### Results for crystals of space group P-4m2 that contain arsenic: calculated minimum direct gaps

Calculations with HSE06@PBE in GPAW provided the minimum direct gaps of 16 crystals of space group P-4m2 that contain arsenic, which are presented in the following table. The crystal structures used in these calculations had previously been relaxed with PBEsol. The column for mean atomic mass is derived from the chemical formulae rather than from the calculations.

```
crystal      mean atomic mass (u)  minimum direct gap (eV)
GaIn2As2P                    80.0                    0.770
AlIn3As4                     83.9                    0.799
In6AsP5                      76.6                    1.137
Na2MgZnAs2                   47.6                    1.314
Al2SbAs                      62.7                    1.314
AlInAs2                      72.9                    1.396
AlGa7As8                     69.7                    1.399
Al2Ga2SbAs3                  67.5                    1.403
B2SbAs                       54.6                    1.463
Ga3AlAs4                     67.0                    1.565
Al2Ga2As3P                   56.1                    1.928
Al2AsP                       40.0                    2.130
Ga6AsP5                      54.0                    2.165
Al4AsP3                      34.5                    2.195
Ga4AsP3                      55.8                    2.198
Al6AsP5                      32.6                    2.202
```

Crystals with a higher mean atomic mass tend to have a smaller minimum direct gap, although the trend is not without exceptions. An exception is Ga3AlAs4. Its mean atomic mass (67.0 u) is higher than that of Na2MgZnAs2 (47.6 u), yet its minimum direct gap, 1.565 eV, is larger than the 1.314 eV of Na2MgZnAs2.